Calculated maximum shift of a host atom and outward shift of the neighbours of point defects in crystals that contain carbon

Runs with PET-OMat-S in UPET give the maximum shift of a host atom and outward shift of the neighbours of 8 point defects in crystals that contain carbon shown below.

```
crystal  crystal structure                                                              defect  max. shift of a host atom (Å)  mean outward shift of neighbours (Å)
GeC                  P-6m2                                  C-on-Ge antisite, cell of 36 atoms                           0.29                                  -0.3
LiBC5                 Amm2                           C vacancy (site 3 of 3), cell of 27 atoms                           0.19                                   0.0
Hf3TiC4               R-3m                          Hf vacancy (site 2 of 2), cell of 31 atoms                           0.10                                   0.1
Si3GeC2             Cmc2_1                   Ge-on-Si antisite (site 2 of 3), cell of 24 atoms                           0.09                                   0.1
SiC                    R3m  C vacancy, −1% biaxial strain in the (111) plane, cell of 53 atoms                           0.07                                   0.0
Nb4C3                 R-3m                           C vacancy (site 2 of 2), cell of 27 atoms                           0.05                                   0.0
SnC            zinc blende                                         C vacancy, cell of 31 atoms                           0.04                                   0.0
Ta2NbC3              P-3m1                                 Ta-on-Nb antisite, cell of 24 atoms                           0.02                                   0.0
```

In this set, maximum shifts of a host atom do not follow outward shifts of the neighbours in any clear way. The maximum shift of a host atom ranges from 0.02 Å for the Ta-on-Nb antisite in Ta2NbC3 to 0.29 Å for the C-on-Ge antisite in GeC.